### Comparing maximum atomic spin moment and density of states near the Fermi level in films that contain nickel

The table below lists the maximum atomic spin moment and density of states near the Fermi level of 12 films that contain nickel. All values were calculated with PBE in Quantum ESPRESSO.

```json
[
  {"crystal": "Ni2Pd(100)", "crystal structure": "Immm", "film": "6.6 Å", "max. spin moment of an atom (μB)": 0.9, "DOS within 0.2 eV of the Fermi level (states/eV per atom)": 1.884},
  {"crystal": "Ni3Pd2(110)", "crystal structure": "I4/mmm", "film": "7.6 Å", "max. spin moment of an atom (μB)": 0.9, "DOS within 0.2 eV of the Fermi level (states/eV per atom)": 1.732},
  {"crystal": "Ni3Cu(10-10)", "crystal structure": "–", "film": "9 Å, Cu at the surface", "max. spin moment of an atom (μB)": 0.7, "DOS within 0.2 eV of the Fermi level (states/eV per atom)": 1.619},
  {"crystal": "NiPt(110)", "crystal structure": "P4/mmm", "film": "9.6 Å", "max. spin moment of an atom (μB)": 0.9, "DOS within 0.2 eV of the Fermi level (states/eV per atom)": 1.560},
  {"crystal": "FeNi6(100)", "crystal structure": "C2/m", "film": "8.2 Å", "max. spin moment of an atom (μB)": 2.8, "DOS within 0.2 eV of the Fermi level (states/eV per atom)": 1.357},
  {"crystal": "FeCoNi(100)", "crystal structure": "I4mm", "film": "3.7 Å", "max. spin moment of an atom (μB)": 2.9, "DOS within 0.2 eV of the Fermi level (states/eV per atom)": 1.174},
  {"crystal": "FeNi(100)", "crystal structure": "C2/m", "film": "4.1 Å", "max. spin moment of an atom (μB)": 2.8, "DOS within 0.2 eV of the Fermi level (states/eV per atom)": 1.135},
  {"crystal": "Fe2Ni3(001)", "crystal structure": "Immm", "film": "6.3 Å", "max. spin moment of an atom (μB)": 2.8, "DOS within 0.2 eV of the Fermi level (states/eV per atom)": 1.125},
  {"crystal": "Fe3Ni2(001)", "crystal structure": "Immm", "film": "13.3 Å", "max. spin moment of an atom (μB)": 2.7, "DOS within 0.2 eV of the Fermi level (states/eV per atom)": 0.917},
  {"crystal": "VNi2S2(10-11)", "crystal structure": "–", "film": "8 Å, V at the surface", "max. spin moment of an atom (μB)": 1.6, "DOS within 0.2 eV of the Fermi level (states/eV per atom)": 0.837},
  {"crystal": "CrNiTe2(010)", "crystal structure": "Imm2", "film": "5.7 Å", "max. spin moment of an atom (μB)": 3.6, "DOS within 0.2 eV of the Fermi level (states/eV per atom)": 0.790},
  {"crystal": "MnNi(110)", "crystal structure": "P4/mmm", "film": "6.2 Å", "max. spin moment of an atom (μB)": 3.7, "DOS within 0.2 eV of the Fermi level (states/eV per atom)": 0.662}
]
```

In this table, a higher density of states near the Fermi level mostly comes with a smaller maximum atomic spin moment. We should read this as a tendency, since not every pair of crystals follows it. We can see an exception when we compare FeCoNi(100) with VNi2S2(10-11). FeCoNi(100) has the higher density of states near the Fermi level (1.174 states/eV per atom against 0.837 states/eV per atom), and yet its maximum atomic spin moment of 2.9 μB is larger than the 1.6 μB of VNi2S2(10-11). Among these crystals, the density of states near the Fermi level is highest for Ni2Pd(100), where it reaches 1.884 states/eV per atom. It is lowest for MnNi(110), at 0.662 states/eV per atom.